For 9 crystals that contain titanium, the table reports the volume per atom and density. These are calculated values: VASP was used with LDA throughout. Unlike the other columns, the mean atomic mass was not calculated but taken from the formula of each crystal.

```
crystal	structure	volume per atom (Å³)	density (g/cm³)	mean atomic mass (u)
Ti2CuPt	P4mm	14.256	10.32	89
La2TiRuO6	P4/mmm	11.743	7.39	52
TiMoCN	P3m1	9.569	7.37	42
ZrTiO4	R-3m	9.773	5.75	34
LaTi3B	Pm-3m	17.049	5.71	59
KLaTi2O6	Pmm2	11.492	5.34	37
TiSi	zinc blende	22.745	2.77	38
TiSnO4	Cc	23.591	2.71	38
SrMg4Ti	P-6m2	25.307	2.54	39
```

The density and the volume per atom tend to run in opposite directions here: a higher density usually comes with a smaller volume per atom. Not every pair follows the trend. Ti2CuPt, whose density is higher than that of ZrTiO4 (10.32 g/cm³ versus 5.75 g/cm³), has a volume per atom of 14.256 Å³, which is larger than the 9.773 Å³ found for ZrTiO4. Although the atoms of Ti2CuPt take up more room, Ti2CuPt has the higher density. This is because its mean atomic mass, 89 u, is higher than the 34 u of ZrTiO4. With a density of 5.75 g/cm³ for ZrTiO4 and 5.71 g/cm³ for LaTi3B, the two are close in this respect. Their volume per atom, however, differs clearly, at 9.773 Å³ against 17.049 Å³. The volume per atom ranges from 9.569 Å³ for TiMoCN to 25.307 Å³ for SrMg4Ti.

Volumes calculated with LDA tend to be slightly smaller than measured ones. The densities are therefore slightly too high.